Computed effective hole mass and minimum direct gap, crystals of three elements

This table holds the effective hole mass and minimum direct gap of 13 crystals of three elements, calculated with r2SCAN in VASP. The structures were relaxed beforehand with rev-vdW-DF2, not with the method used here.

```
crystal          hole mass (mₑ)  minimum direct gap (eV)
MgPbI4 (R-3m)              0.95                      2.2
PbSnS2 (R3m)               0.42                      1.3
Ga2PCl (P-6m2)             1.01                      1.1
MgSn5O6 (P4mm)             1.21                      1.7
Sn2SeS (Pmn2_1)            0.25                      1.1
Ba3SnI8 (P3m1)             1.93                      2.3
MgPbO2 (Amm2)              0.76                      1.5
In2PCl (P-6m2)             1.31                      0.9
GaSBr (Pmmn)               0.69                      1.8
MgPbO2 (P4/nmm)            1.09                      2.3
AgPO3 (R3m)                2.99                      2.0
ZrSO (P3m1)                0.51                      2.5
BaSnO2 (Pma2)              0.61                      2.1
```

In this set, knowing the minimum direct gap of a crystal tells me little about its effective hole mass. The 3 crystals that contain phosphorus have a mean minimum direct gap of 1.3 eV, the others one of 1.9 eV. The minimum direct gap ranges from 0.9 eV for In2PCl to 2.5 eV for ZrSO.